This table holds mean nearest-neighbour distance, formation energy and minimum optical phonon frequency for 10 crystals of space group P4/nmm, each obtained from PET-MAD-S 1.6 calculations run in UPET.

| crystal | mean nearest-neighbour distance (Å) | formation energy (eV/atom) | min. optical phonon at Γ (cm⁻¹) |
|---|---|---|---|
| YPt2SnP | 2.6484 | −0.8992 | −37.67 |
| CsKScAgCl6 | 2.7348 | −2.0745 | −38.76 |
| CaZnBiF | 2.5933 | −1.7741 | 30.62 |
| CsKTlAgCl6 | 2.8383 | −1.4572 | −39.91 |
| NaSiSn | 2.8680 | 0.1159 | 79.38 |
| SrMgF4 | 2.3015 | −3.8802 | −127.98 |
| GaCuSi | 2.4608 | 0.1195 | −70.26 |
| SrCaF4 | 2.4232 | −4.2586 | 82.47 |
| NbAlC | 2.0298 | −0.3566 | 148.24 |
| YPt2PbP | 2.6646 | −0.6746 | −51.14 |

Formation energy and mean nearest-neighbour distance look unrelated across these entries. Mean formation energy: −3.3043 eV/atom for the 3 entries that contain fluorine, −0.7467 eV/atom for the rest. The formation energy is highest for GaCuSi at 0.1195 eV/atom and lowest for SrCaF4 at −4.2586 eV/atom.

Where the phonon table shows a negative frequency, read it as imaginary. The structure in that form is not stable.